**Computed minimum optical phonon frequency and volume per atom of crystals of space group Cmmm**

Each row holds one of 17 crystals of space group Cmmm. The columns give minimum optical phonon frequency and volume per atom. The values come from calculations with PET-MAD-S 1.6 in UPET.

```json
[
  {"crystal": "Mg2AlTlBr8", "min. optical phonon at Γ (cm⁻¹)": -139.98, "volume per atom (Å³)": 29.62},
  {"crystal": "HfSiO4", "min. optical phonon at Γ (cm⁻¹)": 150.60, "volume per atom (Å³)": 10.10},
  {"crystal": "HfGeO4", "min. optical phonon at Γ (cm⁻¹)": 144.89, "volume per atom (Å³)": 10.91},
  {"crystal": "SnPb7Se4S4", "min. optical phonon at Γ (cm⁻¹)": -135.22, "volume per atom (Å³)": 27.94},
  {"crystal": "TiWC", "min. optical phonon at Γ (cm⁻¹)": -59.33, "volume per atom (Å³)": 12.69},
  {"crystal": "Ga3AlN4", "min. optical phonon at Γ (cm⁻¹)": 156.15, "volume per atom (Å³)": 9.07},
  {"crystal": "BiSbO4", "min. optical phonon at Γ (cm⁻¹)": 47.17, "volume per atom (Å³)": 14.32},
  {"crystal": "InAsF4", "min. optical phonon at Γ (cm⁻¹)": -318.05, "volume per atom (Å³)": 18.47},
  {"crystal": "K2YTe2F", "min. optical phonon at Γ (cm⁻¹)": 17.01, "volume per atom (Å³)": 31.23},
  {"crystal": "Sc2BiF9", "min. optical phonon at Γ (cm⁻¹)": -147.49, "volume per atom (Å³)": 18.75},
  {"crystal": "TaSi", "min. optical phonon at Γ (cm⁻¹)": -135.36, "volume per atom (Å³)": 15.72},
  {"crystal": "In4Te3S", "min. optical phonon at Γ (cm⁻¹)": -42.18, "volume per atom (Å³)": 31.54},
  {"crystal": "HfTiW2O8", "min. optical phonon at Γ (cm⁻¹)": 91.72, "volume per atom (Å³)": 11.33},
  {"crystal": "KTa2AgS6", "min. optical phonon at Γ (cm⁻¹)": -121.29, "volume per atom (Å³)": 21.22},
  {"crystal": "Nb2S5", "min. optical phonon at Γ (cm⁻¹)": -236.98, "volume per atom (Å³)": 24.88},
  {"crystal": "ThTiB4", "min. optical phonon at Γ (cm⁻¹)": 124.11, "volume per atom (Å³)": 11.23},
  {"crystal": "HfTaMo4", "min. optical phonon at Γ (cm⁻¹)": 132.45, "volume per atom (Å³)": 16.87}
]
```

A higher minimum optical phonon frequency mostly goes with a smaller volume per atom. This is a tendency, not a strict rule. The tendency fails for In4Te3S and InAsF4. The minimum optical phonon frequency is -42.18 cm⁻¹ for In4Te3S and -318.05 cm⁻¹ for InAsF4. The volume per atom is 31.54 Å³ for In4Te3S and 18.47 Å³ for InAsF4, so that of In4Te3S is larger.

In this table, a phonon frequency below zero is an imaginary frequency. The structure in this form is then not stable.